**Calculated values of effective electron mass and effective hole mass for crystals that contain sulfur**

Calculations with PBEsol in FLEUR yield the effective electron mass and effective hole mass for 6 crystals that contain sulfur. These values make up the table. Before these calculations, the structures were relaxed with HSE06.

| crystal | structure | electron mass (mₑ) | hole mass (mₑ) |
|---|---|---|---|
| Ga2CuPS2 | I-4m2 | 0.111 | 0.3 |
| Zn2SeS | P-4m2 | 0.121 | 0.3 |
| AlCdPS | R3m | 0.165 | 0.3 |
| ZnS | zinc blende | 0.161 | 0.3 |
| Mg5HgSe2S4 | P3m1 | 0.206 | 0.5 |
| ScCdPS | R3m | 0.249 | 1.7 |

The effective hole mass broadly follows the effective electron mass. Of all crystals in the table, ScCdPS has the largest effective electron mass, at 0.249 mₑ. The smallest effective electron mass belongs to Ga2CuPS2, at 0.111 mₑ.